## How crystals that contain magnesium differ in mean nearest-neighbour distance, band gap and formation energy

None of the values below were measured. The mean nearest-neighbour distance, band gap and formation energy of these 14 crystals that contain magnesium were calculated with PBEsol in VASP 6.6.1.

```
crystal             mean nearest-neighbour distance (Å)  band gap (eV)  formation energy (eV/atom)
MgHg3Te4 (Pm)                                    2.8060          0.000                     −0.2983
LiMg14Hf (Amm2)                                  3.0830          0.000                      0.0536
MgCu2SeS2 (P3m1)                                 2.2811          0.000                     −0.5037
Mg2ZrSnO6 (Fm-3m)                                2.1726          0.905                     −2.1151
MgZn3O4 (P4/mmm)                                 2.1219          1.225                     −1.7432
BaMgIn3 (I-4m2)                                  3.0389          0.000                     −0.4053
CaLi4MgSi2 (R3m)                                 2.6606          0.000                     −0.2427
CaMgSn2O6 (R3)                                   2.0785          2.683                     −2.2773
Mg5Cd3 (Pmm2)                                    3.0211          0.000                     −0.0658
MgTl (CsCl type)                                 3.1357          0.000                     −0.0885
MgZn2Cd3O6 (C2)                                  2.0352          0.277                     −1.4317
MgZn3Si2Ge2N8 (P1)                               1.8455          2.809                     −0.7293
MgSnSe2 (Pm)                                     2.6179          0.925                     −0.7052
Mg4Sc (I4/m)                                     3.0763          0.000                      0.0273
```

Looking at formation energy alone, LiMg14Hf leads with 0.0536 eV/atom, and CaMgSn2O6 trails with −2.2773 eV/atom. Where the mean nearest-neighbour distance is larger, the formation energy is mostly higher too. Not every pair fits. With a mean nearest-neighbour distance of 2.1726 Å, Mg2ZrSnO6 is ahead of MgZn3Si2Ge2N8 at 1.8455 Å, but its formation energy of −2.1151 eV/atom is lower than the −0.7293 eV/atom of MgZn3Si2Ge2N8.